**Calculated elastic constant C11, elastic constant C33, elastic constant C12 and lattice parameter c of crystals of the CdI2 type**

This table holds 10 crystals of the CdI2 type. For each one it gives the elastic constant C11, elastic constant C33, elastic constant C12 and lattice parameter c, as calculated with PBE+D3(BJ) in VASP 6.6.1.

```
crystal  C11 (GPa)  C33 (GPa)  C12 (GPa)  c (Å)
PdTe2       127.15       89.9         53  5.045
NbS2        176.63       67.5         33  5.732
TaS2        185.48       62.9         31  5.795
VS2         195.87       57.6         32  5.613
ZrO2        351.87       34.7         86  4.580
SnS2        125.97       30.4         33  5.800
VCl2         82.70       27.8         23  5.607
VBr2         70.77       25.8         20  6.019
VI2          63.84       25.3         17  6.494
CdCl2        55.52       21.7         22  5.801
```

The lattice parameter c is largest for VI2 (6.494 Å) and smallest for ZrO2 (4.580 Å). The table shows a trend. When the lattice parameter c is larger, the elastic constant C12 is mostly lower. Among the departures from this tendency is SnS2. Its lattice parameter c of 5.800 Å exceeds the 5.607 Å of VCl2, whereas its elastic constant C12 (33 GPa) is higher than the 23 GPa found for VCl2. The lattice parameter c increases steadily along VS2 5.613 Å, NbS2 5.732 Å, TaS2 5.795 Å. Here one element goes down a group of the periodic table.